**Calculated elastic constant C11, volume per atom, Debye temperature and Young's modulus for crystals of two elements**

This table gives calculated elastic constant C11, volume per atom, Debye temperature and Young's modulus for 15 crystals of two elements. All values come from PET-MAD-S 1.6 calculations that we run in UPET.

```
crystal               C11 (GPa)  volume per atom (Å³)  elastic Debye temperature (K)  Young's modulus (GPa)
Ca2Bi (I4/mmm)               59                  32.9                          231.8                  59.04
MgIn (R-3m)                  60                  22.7                          217.2                  45.83
GaBi (zinc blende)           64                  32.1                          190.0                  60.63
YMg2 (P6/mmm)                80                  26.5                          310.9                  55.84
Zn2Ge (antifluorite)         91                  17.8                          252.0                  65.75
Th2Sn (I4/mcm)               99                  30.5                          166.8                  68.33
PbSe (rock salt)            111                  29.6                          177.5                  56.88
Ga2Pt (antifluorite)        124                  17.5                          121.0                  26.41
TaNb6 (I4/mmm)              142                  18.2                          144.2                  34.84
GeS (rock salt)             156                  19.9                          351.1                  89.74
YGa2 (P6/mmm)               165                  20.7                          331.1                 115.04
ScN (zinc blende)           167                  14.4                          511.0                 126.22
Nb4Cu3 (P6/mmm)             261                  15.3                          372.5                 177.55
TaSi (I4_1md)               265                  16.9                          400.4                 248.42
TaRu3 (Cu3Au type)          281                  14.6                          331.4                 217.46
```

At 511.0 K, the Debye temperature of ScN is the highest Debye temperature in the table. The lowest Debye temperature belongs to Ga2Pt, with 121.0 K. Most crystals follow one pattern here: the higher the Young's modulus, the higher the Debye temperature. Th2Sn does not follow this trend. Its Young's modulus is higher than that of YMg2 (68.33 GPa against 55.84 GPa), but its Debye temperature is lower (166.8 K against 310.9 K).